Calculated mean nearest-neighbour distance, density, Fermi velocity and formation energy of crystals that contain iridium

The mean nearest-neighbour distance, density, Fermi velocity and formation energy of 9 crystals that contain iridium follow, all computed in the unnamed code with r2SCAN.

| crystal | mean nearest-neighbour distance (Å) | density (g/cm³) | mean Fermi velocity (×10⁵ m/s) | formation energy (eV/atom) |
|---|---|---|---|---|
| Sc2PtIr (P4/mmm) | 2.81 | 11.57 | 6.59 | -1.23 |
| LiSc2Ir (Heusler) | 2.82 | 6.93 | 4.09 | -0.71 |
| TiTaIrMo (F-43m) | 2.73 | 13.69 | 4.77 | -0.65 |
| ZrTiIrMo (F-43m) | 2.78 | 10.77 | 3.78 | -0.58 |
| PtIrWMo (Pmm2) | 2.73 | 18.50 | 5.62 | -0.32 |
| NiIrW2 (Pmmm) | 2.64 | 18.24 | 4.07 | -0.09 |
| PtRhIr2 (P4mm) | 2.69 | 19.73 | 5.08 | 0.00 |
| NiIrSi (half-Heusler) | 2.38 | 11.11 | 3.73 | 0.01 |
| AgRhIr2 (P3m1) | 2.69 | 16.74 | 4.67 | 0.15 |

The formation energy is highest for AgRhIr2, at 0.15 eV/atom, and lowest for Sc2PtIr, at -1.23 eV/atom. Sorting by formation energy roughly reverses the order by mean nearest-neighbour distance: the higher the formation energy, the smaller the mean nearest-neighbour distance, on the whole. Compare AgRhIr2 with NiIrW2: the formation energy of AgRhIr2 is higher at 0.15 eV/atom (against -0.09 eV/atom), but its mean nearest-neighbour distance of 2.69 Å is larger than the 2.64 Å of NiIrW2.